A look at minimum optical phonon frequency and minimum direct gap across crystals of two elements

Below you'll find the minimum optical phonon frequency and minimum direct gap of 12 crystals of two elements. Everything was calculated in CP2K 2026.2 at the LDA level.

```
crystal  structure  min. optical phonon at Γ (cm⁻¹)  minimum direct gap (eV)
As2Te3        C2/m                               47                    0.427
CO2       P4_12_12                              174                    6.674
ScN       P6_3/mmc                              241                    0.962
Si5Sn        I-4m2                               88                    0.304
Si3Ge5       P-43m                               90                    0.489
K3Sb         Fm-3m                               65                    1.040
Si2Sn         Imm2                               73                    0.679
Si7C         I-42m                              167                    0.335
In2S3       Cmc2_1                               40                    1.169
Si3Ge5        P3m1                               57                    0.475
Y2Se3        P-3m1                               79                    1.403
In2S3         R-3c                               62                    0.603
```

Sorting by minimum direct gap doesn't put minimum optical phonon frequency in any recognisable order here. The range of minimum direct gap runs from 0.304 eV for Si5Sn up to 6.674 eV for CO2.